## Effective electron mass and band gap for a set of crystals of three elements

This table gives calculated values of the effective electron mass and band gap for 10 crystals of three elements. The calculations used PBEsol as implemented in VASP.

| crystal | electron mass (mₑ) | band gap (eV) |
|---|---|---|
| Rb4SnS4 (P-43m) | 0.418 | 2.0 |
| Sn2Bi2O7 (Fd-3m) | 0.381 | 2.6 |
| Al2SnO5 (Cmcm) | 0.377 | 3.2 |
| CsSnF3 (cubic perovskite) | 0.331 | 1.3 |
| SiSn3O8 (P2/m) | 0.220 | 1.4 |
| Ba2GeTe3 (P-3m1) | 0.216 | 0.6 |
| MgZn4O5 (I-4) | 0.187 | 1.1 |
| K5Sr2Sb3 (I4/mmm) | 0.160 | 0.5 |
| Zn3Te2Se (I-4m2) | 0.084 | 1.0 |
| Cd7Se6S (Imm2) | 0.055 | 0.5 |

Crystals with a larger effective electron mass tend to have a larger band gap as well. Rb4SnS4 and Al2SnO5 go against this tendency. The effective electron mass of Rb4SnS4 is larger (0.418 mₑ against 0.377 mₑ), while its band gap is smaller: 2.0 eV against 3.2 eV. The effective electron mass ranges from 0.055 mₑ for Cd7Se6S to 0.418 mₑ for Rb4SnS4.